Crystals of space group Imm2: maximum zone-centre phonon frequency without LO shift, Poisson's ratio and longitudinal speed of sound

For 15 crystals of space group Imm2, the maximum zone-centre phonon frequency without LO shift, Poisson's ratio and longitudinal speed of sound were calculated at the PET-OMat-S level using UPET. The results are collected in the following table. The mean atomic mass is not a result of the calculations. It follows directly from the chemical formula.

| crystal | mean atomic mass (u) | max. phonon at Γ, no LO shift (cm⁻¹) | Poisson's ratio | longitudinal speed of sound (km/s) |
|---|---|---|---|---|
| NiPdRuSi6 | 48 | 371 | 0.426 | 5.690 |
| TiWO4 | 49 | 894 | 0.401 | 5.806 |
| CoCuAg | 77 | 220 | 0.362 | 4.317 |
| Cd2HgSe2S | 103 | 251 | 0.353 | 3.332 |
| TaNbMo2 | 116 | 244 | 0.352 | 5.235 |
| Sc2AlN3 | 26 | 630 | 0.327 | 8.287 |
| CoNiCu | 60 | 257 | 0.316 | 5.576 |
| MgZn3CdSe5 | 73 | 315 | 0.311 | 4.100 |
| Hf2NbCN2 | 82 | 623 | 0.258 | 6.220 |
| Hf2VCN2 | 75 | 647 | 0.248 | 6.295 |
| Ga7As2P3N2 | 54 | 468 | 0.241 | 5.638 |
| Si5Sn | 43 | 490 | 0.234 | 6.646 |
| LaNdAl2Si2 | 66 | 422 | 0.230 | 5.567 |
| MnFe2Co | 56 | 306 | 0.216 | 6.293 |
| FeCoPd | 74 | 261 | 0.116 | 4.905 |

Reading down the longitudinal speed of sound column, the highest value is that of Sc2AlN3, 8.287 km/s, and the lowest value is that of Cd2HgSe2S, 3.332 km/s. Crystals with a higher longitudinal speed of sound tend to have a higher maximum zone-centre phonon frequency without LO shift as well. An exception: Si5Sn has a higher longitudinal speed of sound than TiWO4 (6.646 km/s and 5.806 km/s), but the maximum zone-centre phonon frequency without LO shift of Si5Sn, 490 cm⁻¹, is lower than that of TiWO4, 894 cm⁻¹. The tendency fails for MnFe2Co and Ga7As2P3N2 too. Although the longitudinal speed of sound of MnFe2Co, 6.293 km/s, is higher than that of Ga7As2P3N2, 5.638 km/s, the maximum zone-centre phonon frequency without LO shift of MnFe2Co, 306 cm⁻¹, is lower than that of Ga7As2P3N2, 468 cm⁻¹. The 4 crystals that contain nitrogen have a mean longitudinal speed of sound of 6.610 km/s. The others have a mean of 5.224 km/s. With longitudinal speed of sound values of 6.295 km/s and 6.293 km/s, Hf2VCN2 and MnFe2Co are almost equal in this respect. Their maximum zone-centre phonon frequencies without LO shift, 647 cm⁻¹ and 306 cm⁻¹, differ clearly.